The table below lists maximum atomic spin moment, distance to the site's neighbours and change in volume per atom for 16 point defects in crystals that contain antimony, all calculated with rev-vdW-DF2 in VASP.

```
crystal      crystal structure                                                              defect  max. spin moment of an atom (μB)  mean distance to neighbours (Å)  change in volume (%)
TlSbO2                    P4mm                    25% Zn, −2.25% biaxial strain in the (001) plane                             0.139                           2.0796                -2.910
SbI3Cl8                    P-1                                                            16.7% Se                             0.171                           2.5107                 0.655
SbSeI                     Pnma                                                            12.5% Te                             0.308                           3.0341                -0.644
SbSI                      Pnma                                          Te-doped, cell of 24 atoms                             0.335                           3.0221                -0.835
Ni2SbPS6                  P31m                                                              25% Cu                             0.444                           2.4386                 0.155
Sb2Te2Se                   R3m                                          Ti-doped, cell of 35 atoms                             0.535                           2.7471                -1.120
Sb2Se3                    Pnma                                          Ti-doped, cell of 40 atoms                             0.653                           2.6469                -2.196
GeBiSbSe4                  R3m                                          Ti-doped, cell of 28 atoms                             0.679                           2.6552                -2.190
ScGe2SbTe5                P3m1                                          Ti-doped, cell of 36 atoms                             0.695                           2.8684                -0.927
Ge2Sb2Te5                P-3m1                                                            12.5% Ti                             0.756                           2.8562                -1.352
GeSb2Se4                   R3m                                                              25% Ti                             0.782                           2.6733                -3.322
GeSb4Te7                 P-3m1                                                            8.33% Ti                             0.791                           2.8578                -1.323
GeBi2Sb2Te7               P3m1                                          Ti-doped, cell of 36 atoms                             0.793                           2.8707                -0.791
BiSb3Te5Se                 R3m                                          Ti-doped, cell of 30 atoms                             0.799                           2.8516                -1.458
VSbSe4                   P-6m2  Ti-doped, +2% biaxial strain in the (0001) plane, cell of 24 atoms                             1.065                           2.5984                -0.475
Ni2SbTe2              P6_3/mmc                                                              25% Mn                             3.009                           2.6997                 2.732
```

For maximum atomic spin moment, the range runs from 0.139 μB for TlSbO2 with 25% Zn up to 3.009 μB for Ni2SbTe2 with 25% Mn. Knowing the distance to the site's neighbours of a crystal here tells you little about its maximum atomic spin moment. Taking the 3 crystals that contain iodine as one group, their mean maximum atomic spin moment is 0.271 μB, while the rest of the table averages 0.857 μB. GeSb2Se4 with 25% Ti and Ni2SbTe2 with 25% Mn have nearly the same distance to the site's neighbours (2.6733 Å and 2.6997 Å), but their values for maximum atomic spin moment differ clearly: 0.782 μB against 3.009 μB.